# Computed band gaps for a set of crystals of space group I-4

The table lists the band gaps of 17 crystals of space group I-4, calculated with WC in GPAW 26.7.0. All calculations use structures relaxed earlier with r2SCAN. Unlike the other columns, the mean atomic mass needs no calculation beyond the formula.

| crystal | mean atomic mass (u) | band gap (eV) |
|---|---|---|
| SiSnPb2Sb4 | 131.03 | 0.000 |
| AlGaAg2Se4 | 78.54 | 0.668 |
| Al4InSb4P | 74.08 | 1.194 |
| SrCdSn2P4 | 70.17 | 0.212 |
| CaCdSn2P4 | 64.23 | 0.669 |
| BaSrCaWO6 | 54.49 | 3.020 |
| GeSnS4 | 53.26 | 2.087 |
| TiSnS4 | 49.14 | 0.925 |
| Hf2SiGeO8 | 48.81 | 4.513 |
| InCu2BS4 | 47.62 | 1.085 |
| Si9Pb | 46.00 | 0.408 |
| Zr2HfTiO8 | 44.73 | 3.375 |
| AlSbO4 | 35.46 | 3.462 |
| Zr2SiGeO8 | 34.26 | 4.034 |
| YScV2O8 | 30.31 | 2.454 |
| Ti2SiGeO8 | 27.04 | 2.554 |
| AlNO4 | 17.50 | 5.905 |

The tendency is clear but not strict: a larger band gap usually means a lower mean atomic mass. The tendency fails for Hf2SiGeO8 and YScV2O8. Although Hf2SiGeO8 has the larger band gap (4.513 eV against 2.454 eV), its mean atomic mass is higher (48.81 u against 30.31 u). Band gap ranges from 0.000 eV for SiSnPb2Sb4 to 5.905 eV for AlNO4.